Point defects in crystals that contain molybdenum: outward shift of the neighbours and maximum shift of a host atom

For 10 point defects in crystals that contain molybdenum, the outward shift of the neighbours and maximum shift of a host atom were calculated with EAM using LAMMPS 22 Jul 2025, and the results are collected below.

| crystal | crystal structure | defect | mean outward shift of neighbours (Å) | max. shift of a host atom (Å) |
|---|---|---|---|---|
| W4Mo3 | I4/mmm | W vacancy (next to 8 Mo), cell of 34 atoms | -0.059 | 0.09 |
| W3Mo5 | Pmmm | Mo vacancy (site 1 of 4), cell of 31 atoms | -0.053 | 0.08 |
| TiTaMo4 | Amm2 | Mo-on-Ta antisite, cell of 36 atoms | -0.009 | 0.02 |
| TaW6Mo | P2/m | Mo-on-Ta antisite, cell of 32 atoms | 0.000 | 0.02 |
| TaMo | Cmmm | Mo vacancy, cell of 31 atoms | -0.067 | 0.09 |
| TaW5Mo2 | Pm | W vacancy (next to 2 Mo, 2 Ta and 4 W), cell of 31 atoms | -0.059 | 0.08 |
| Ta4WMo5 | P4/mmm | Ta vacancy (site 2 of 2), cell of 39 atoms | -0.044 | 0.05 |
| Ta3WMo2 | Amm2 | Ta-on-Mo antisite (8-fold site), cell of 24 atoms | -0.006 | 0.03 |
| ZrMo2 | cubic Laves | Mo vacancy, cell of 23 atoms | -0.128 | 0.14 |
| WMo | Cmme | W-on-Mo antisite, cell of 36 atoms | 0.003 | 0.01 |

Of all the crystals listed, the Mo vacancy in ZrMo2 comes out with the largest maximum shift of a host atom (0.14 Å), while the W-on-Mo antisite in WMo has the smallest (0.01 Å). In general, where the outward shift of the neighbours is larger, the maximum shift of a host atom is smaller, with some exceptions. The Ta-on-Mo antisite in Ta3WMo2 and the Mo-on-Ta antisite in TiTaMo4 go against this: the Ta-on-Mo antisite in Ta3WMo2 has an outward shift of the neighbours of -0.006 Å and the Mo-on-Ta antisite in TiTaMo4 one of -0.009 Å, but the maximum shift of a host atom is 0.03 Å for the Ta-on-Mo antisite in Ta3WMo2 and 0.02 Å for the Mo-on-Ta antisite in TiTaMo4, so that of the Ta-on-Mo antisite in Ta3WMo2 is larger.